Point defects in crystals that contain iron compared by change in volume per atom and distance to the site's neighbours

Here we have 8 point defects in crystals that contain iron, and for each one the change in volume per atom and distance to the site's neighbours were calculated with SevenNet-0, using SevenNet.

\begin{tabular}{lrrrr}
\hline
crystal & crystal structure & defect & change in volume (\%) & mean distance to neighbours (Å) \\
\hline
Fe2Co3Ni3 & P4mm & 8.33\% Zn & 1.196 & 2.54 \\
FeRh & CsCl type & 12.5\% Mn & 0.848 & 2.68 \\
ThFe2 & cubic Laves & 25\% Hf & -4.002 & 3.03 \\
GeFe2O4 & spinel & Ag-doped, cell of 28 atoms & 3.335 & 2.22 \\
Fe5Co2Ni2Pt & P4mm & 10\% Au & 3.640 & 2.62 \\
CrFeN2 & P3m1 & 5.56\% S & 2.011 & 2.24 \\
Fe3Co2Ni & P4/mmm & 16.7\% Cu, −3\% biaxial strain in the (001) plane & 1.541 & 2.48 \\
FePd4 & R-3m & 25\% Cr & -0.498 & 2.70 \\
\hline
\end{tabular}

Of all the crystals here, the distance to the site's neighbours is largest for ThFe2 with 25% Hf (3.03 Å) and smallest for Ag-doped GeFe2O4 (2.22 Å). If you sort by distance to the site's neighbours, the changes in volume per atom tend to drop as you go, so a larger distance to the site's neighbours mostly goes with a smaller change in volume per atom. An exception is Fe5Co2Ni2Pt with 10% Au: its distance to the site's neighbours is larger than that of CrFeN2 with 5.56% S (2.62 Å against 2.24 Å), yet its change in volume per atom is larger (3.640 % against 2.011 %).